# Calculated electron affinity, minimum direct gap and mean nearest-neighbour distance of films with (11-20) faces that contain sulfur

We ran PBEsol calculations in the unnamed code for 8 films with (11-20) faces that contain sulfur. The table shows the resulting electron affinity, minimum direct gap and mean nearest-neighbour distance.

<table>
<tr><th>crystal</th><th>crystal structure</th><th>film</th><th>electron affinity (eV)</th><th>minimum direct gap (eV)</th><th>mean nearest-neighbour distance (Å)</th></tr>
<tr><td>Ca2SF2(11-20)</td><td>–</td><td>10 Å, Ca at the surface</td><td>1.5</td><td>3.119</td><td>2.367</td></tr>
<tr><td>KBiS2(11-20)</td><td>R-3m</td><td>12.3 Å</td><td>2.7</td><td>1.799</td><td>2.744</td></tr>
<tr><td>Zn2Cd3Te3S2(11-20)</td><td>R3m</td><td>4.3 Å</td><td>3.4</td><td>2.212</td><td>2.483</td></tr>
<tr><td>MgZn4SeS4(11-20)</td><td>R3m</td><td>5.8 Å</td><td>3.5</td><td>2.438</td><td>2.293</td></tr>
<tr><td>Pb3TeSeS(11-20)</td><td>P3m1</td><td>8.7 Å</td><td>3.7</td><td>1.113</td><td>2.822</td></tr>
<tr><td>ZnAlPS(11-20)</td><td>–</td><td>13 Å, P at the surface</td><td>4.1</td><td>1.968</td><td>2.301</td></tr>
<tr><td>Zn2Cd2HgS5(11-20)</td><td>R3m</td><td>8.0 Å</td><td>4.3</td><td>1.668</td><td>2.371</td></tr>
<tr><td>Cd4TeS3(11-20)</td><td>R-3m</td><td>7.8 Å</td><td>4.8</td><td>0.211</td><td>2.571</td></tr>
</table>

The electron affinity and the minimum direct gap mostly run against each other: a larger electron affinity usually means a smaller minimum direct gap. The trend fails for MgZn4SeS4(11-20) and KBiS2(11-20). MgZn4SeS4(11-20) has the larger electron affinity of the two, 3.5 eV against 2.7 eV. Still, its minimum direct gap is larger, at 2.438 eV against 1.799 eV.